Computed density and volume per atom across crystals that contain cadmium

Runs with PBE in SIESTA give the density and volume per atom of 11 crystals that contain cadmium shown below. Mean atomic masses come from the chemical formulas, not from the calculations.

```
crystal,structure,mean atomic mass (u),density (g/cm³),volume per atom (Å³)
CdSnP2,P3m1,73.27,4.574,26.599
Cd2SbBr,R-3m,106.62,6.303,28.088
Mg3CdF8,Amm2,28.11,3.665,12.737
Mg3CdS4,Pm-3m,39.20,3.429,18.981
CdAg,WC type,110.14,9.298,19.670
CdAg2Sn,P3m1,111.72,8.616,21.530
CdCu3Se2S2,P3m1,65.64,5.096,21.387
ZnCd3O4,P-43m,58.33,6.108,15.858
AlGaCd3SnO8,Cm,48.62,6.103,13.228
Cs2CdPbBr6,P4/mmm,106.49,4.513,39.181
Cd4CuAs3,P-6m2,92.24,6.938,22.079
```

The largest volume per atom belongs to Cs2CdPbBr6 (39.181 Å³), the smallest to Mg3CdF8 (12.737 Å³). A higher mean atomic mass mostly goes with a larger volume per atom. Not every pair follows the rule. The mean atomic mass of CdAg is higher than that of CdSnP2, 110.14 u against 73.27 u, yet its volume per atom, 19.670 Å³, is smaller than that of CdSnP2, 26.599 Å³. Compare Cd2SbBr and Cs2CdPbBr6. Their mean atomic masses nearly match at 106.62 u and 106.49 u, while their volumes per atom stand clearly apart at 28.088 Å³ and 39.181 Å³.

With PBE, calculated volumes are usually a little too large, which makes the densities a little too low. Calculations like these leave open whether each crystal can actually be made. Some are purely hypothetical.